Density of states near the Fermi level and maximum atomic spin moment for a set of films that contain cobalt

For this part of the work we calculated the density of states near the Fermi level and maximum atomic spin moment of 7 films that contain cobalt, using rSCAN as implemented in GPAW, and the results are collected in the table below. Structural relaxation had already been carried out with PBEsol before these values were calculated.

```
crystal,crystal structure,film,DOS within 0.2 eV of the Fermi level (states/eV per atom),max. spin moment of an atom (μB)
MnGaCo2(110),Heusler,4.0 Å,0.89,3.6
FeCo3(001),–,"8 Å, Fe at the surface",0.77,3.0
Fe2CoPt(110),Pmmm,4.2 Å,0.77,3.2
BeCo(110),CsCl type,10.9 Å,0.84,1.4
Co3Cu(001),–,"8 Å, Cu at the surface",0.87,1.9
Co3Se4(001),C2/m,5.3 Å,0.70,1.1
MnCo3(001),–,"8 Å, Mn at the surface",1.00,3.5
```

In most cases, the crystals whose maximum atomic spin moment is larger are also those whose density of states near the Fermi level is higher. Against this trend, Fe2CoPt(110) combines a larger maximum atomic spin moment than Co3Cu(001) (3.2 μB versus 1.9 μB) with a density of states near the Fermi level that is lower (0.77 states/eV per atom versus 0.87 states/eV per atom). The maximum atomic spin moment ranges from 1.1 μB for Co3Se4(001) up to 3.6 μB for MnGaCo2(110).